The maximum zone-centre phonon frequency without LO shift, mean nearest-neighbour distance and elastic constant C12 of 14 crystals of three elements are given below. These values come from calculations with r2SCAN in VASP. Note on the mass column: it comes from the formula alone, not from the calculations.

```json
[
  {"crystal": "TiGeO4 (F-43m)", "max. phonon at Γ, no LO shift (cm⁻¹)": 1041.87, "mean nearest-neighbour distance (Å)": 1.757, "C12 (GPa)": 101.6, "mean atomic mass (u)": 30.7},
  {"crystal": "GaAlN2 (P3m1)", "max. phonon at Γ, no LO shift (cm⁻¹)": 722.74, "mean nearest-neighbour distance (Å)": 1.905, "C12 (GPa)": 137.0, "mean atomic mass (u)": 31.2},
  {"crystal": "MgGeN2 (P3m1)", "max. phonon at Γ, no LO shift (cm⁻¹)": 833.55, "mean nearest-neighbour distance (Å)": 1.874, "C12 (GPa)": 104.1, "mean atomic mass (u)": 31.2},
  {"crystal": "Mg2SeS (P3m1)", "max. phonon at Γ, no LO shift (cm⁻¹)": 335.72, "mean nearest-neighbour distance (Å)": 2.480, "C12 (GPa)": 45.5, "mean atomic mass (u)": 39.9},
  {"crystal": "VNiSi (half-Heusler)", "max. phonon at Γ, no LO shift (cm⁻¹)": 331.42, "mean nearest-neighbour distance (Å)": 2.359, "C12 (GPa)": 155.2, "mean atomic mass (u)": 45.9},
  {"crystal": "LaYO3 (P3m1)", "max. phonon at Γ, no LO shift (cm⁻¹)": 492.15, "mean nearest-neighbour distance (Å)": 2.328, "C12 (GPa)": 143.4, "mean atomic mass (u)": 55.2},
  {"crystal": "Cu3PSe4 (P-43m)", "max. phonon at Γ, no LO shift (cm⁻¹)": 316.04, "mean nearest-neighbour distance (Å)": 2.349, "C12 (GPa)": 60.5, "mean atomic mass (u)": 67.2},
  {"crystal": "CaHgO2 (R-3m)", "max. phonon at Γ, no LO shift (cm⁻¹)": 665.28, "mean nearest-neighbour distance (Å)": 2.081, "C12 (GPa)": 38.9, "mean atomic mass (u)": 68.2},
  {"crystal": "Sn3SeS2 (P-3m1)", "max. phonon at Γ, no LO shift (cm⁻¹)": 224.49, "mean nearest-neighbour distance (Å)": 2.927, "C12 (GPa)": 30.4, "mean atomic mass (u)": 83.2},
  {"crystal": "ScInTe2 (R-3m)", "max. phonon at Γ, no LO shift (cm⁻¹)": 236.03, "mean nearest-neighbour distance (Å)": 3.061, "C12 (GPa)": 17.6, "mean atomic mass (u)": 103.7},
  {"crystal": "In4Sb3P (P-43m)", "max. phonon at Γ, no LO shift (cm⁻¹)": 274.39, "mean nearest-neighbour distance (Å)": 2.697, "C12 (GPa)": 37.8, "mean atomic mass (u)": 106.9},
  {"crystal": "HfWC (P3m1)", "max. phonon at Γ, no LO shift (cm⁻¹)": 650.90, "mean nearest-neighbour distance (Å)": 2.185, "C12 (GPa)": 169.0, "mean atomic mass (u)": 124.8},
  {"crystal": "Hg4Te3Se (P-4m2)", "max. phonon at Γ, no LO shift (cm⁻¹)": 146.72, "mean nearest-neighbour distance (Å)": 2.793, "C12 (GPa)": 25.2, "mean atomic mass (u)": 158.0},
  {"crystal": "Hg3PbTe4 (P-43m)", "max. phonon at Γ, no LO shift (cm⁻¹)": 117.72, "mean nearest-neighbour distance (Å)": 2.905, "C12 (GPa)": 31.8, "mean atomic mass (u)": 164.9}
]
```

Look at the column for the elastic constant C12. Its largest entry, 169.0 GPa, is that of HfWC. Its smallest entry, 17.6 GPa, is that of ScInTe2. Compare any two crystals in the table. In most cases, the one with the larger mean nearest-neighbour distance has the lower elastic constant C12. An example against the trend is VNiSi compared with TiGeO4. With 2.359 Å against 1.757 Å, VNiSi has the larger mean nearest-neighbour distance. Its elastic constant C12, however, is higher: 155.2 GPa against 101.6 GPa. Take LaYO3 (mean nearest-neighbour distance 2.328 Å) and Cu3PSe4 (mean nearest-neighbour distance 2.349 Å). These values are close. The elastic constants C12, 143.4 GPa and 60.5 GPa, are not. Split the table into two groups. The 3 crystals that contain tellurium have a mean elastic constant C12 of 24.9 GPa. The others have a mean of 93.0 GPa.